### Density, lattice parameter a and formation energy in a set of crystals of space group Pmn2_1 that contain boron

The table lists 13 crystals of space group Pmn2_1 that contain boron with their density, lattice parameter a and formation energy, calculated with PBE in GPAW.

| crystal | density (g/cm³) | a (Å) | formation energy (eV/atom) |
|---|---|---|---|
| NiAuB | 12.02 | 3.319 | 0.177 |
| FeCoB2 | 7.15 | 2.993 | -0.356 |
| Os2B3C | 12.99 | 2.844 | 0.187 |
| CrFeBP | 6.30 | 3.408 | -0.199 |
| SrMgB8 | 3.31 | 4.425 | -0.118 |
| Ir2B3C | 11.68 | 2.798 | 0.115 |
| FeNiB2 | 7.11 | 3.069 | -0.316 |
| NiPdB | 8.52 | 3.066 | -0.156 |
| CoNiB2 | 7.27 | 2.986 | -0.315 |
| GaBAs2 | 5.19 | 3.705 | -0.043 |
| Ru2B3C | 7.67 | 2.803 | 0.031 |
| ZnNiB | 6.86 | 3.426 | 0.033 |
| CaMgB8 | 2.66 | 4.393 | -0.212 |

- The density and the lattice parameter a tend to move in opposite directions: a higher density usually means a smaller lattice parameter a.
- For NiAuB and CoNiB2, the density is 12.02 g/cm³ and 7.27 g/cm³, and the lattice parameter a is 3.319 Å and 2.986 Å. Here the crystal with the higher density has the larger lattice parameter a, against the tendency.
- A mean lattice parameter a of 2.815 Å holds for the 3 crystals that contain carbon, against 3.479 Å for the rest.
- Of all entries, SrMgB8 has the largest lattice parameter a (4.425 Å) and Ir2B3C has the smallest (2.798 Å).